A table of point defects in crystals that contain silicon and their outward shift of the neighbours and density of states near the Fermi level

Here are 16 point defects in crystals that contain silicon with their outward shift of the neighbours and density of states near the Fermi level. None of these numbers were measured. They come from PBEsol calculations run in VASP.

```
crystal	crystal structure	defect	mean outward shift of neighbours (Å)	DOS within 0.4 eV of the Fermi level (states/eV per atom)
Pt2Si	P-62m	Si-on-Pt antisite (4-fold site), cell of 27 atoms	0.285	0.26
Pd6Si2Ge	P-62m	Pd vacancy (11-fold site), cell of 26 atoms	0.001	0.22
Pt4SiGe	C2/m	Pt-on-Ge antisite, cell of 24 atoms	0.073	0.40
Ni2Si	Pnma	Si-on-Ni antisite (site 1 of 2), cell of 24 atoms	0.002	0.41
TiSi	Cmmm	Si-on-Ti antisite, cell of 32 atoms	-0.023	0.61
CoNi3Si8	Pmmm	Ni-on-Si antisite (next to 4 Ni), cell of 24 atoms	0.156	0.29
HfTaSi	Pnma	Ta-on-Hf antisite, cell of 24 atoms	-0.021	0.45
Si5C	P-6m2	Si-on-C antisite, cell of 36 atoms	0.317	0.15
MgCuSi	P-62m	Cu-on-Si antisite (next to 6 Cu and 3 Mg), cell of 27 atoms	0.008	0.36
Ti3MoSi8	C222	Si vacancy (next to 5 Si and 5 Ti), cell of 35 atoms	-0.040	0.39
NiSi	P2_13	Ni-on-Si antisite, cell of 32 atoms	0.141	0.34
Nb2MoSi6	C222	Nb vacancy, cell of 35 atoms	-0.084	0.31
TiMoSi4	P2/c	Ti vacancy, cell of 23 atoms	-0.054	0.36
MgSi2B2	Pnnm	Si vacancy, cell of 29 atoms	0.112	0.32
MnNi2Si	Heusler	Mn vacancy, cell of 31 atoms	-0.104	0.68
Ti2SiGe	P-6m2	Si vacancy, cell of 35 atoms	-0.164	0.68
```

Crystals with a larger outward shift of the neighbours mostly have a lower density of states near the Fermi level. The rule is not strict, though. The Pt-on-Ge antisite in Pt4SiGe and the Nb vacancy in Nb2MoSi6 go against the trend. The outward shift of the neighbours is 0.073 Å for the Pt-on-Ge antisite in Pt4SiGe and -0.084 Å for the Nb vacancy in Nb2MoSi6. But the density of states near the Fermi level is 0.40 states/eV per atom for the Pt-on-Ge antisite in Pt4SiGe and 0.31 states/eV per atom for the Nb vacancy in Nb2MoSi6, so it is higher for the Pt-on-Ge antisite in Pt4SiGe.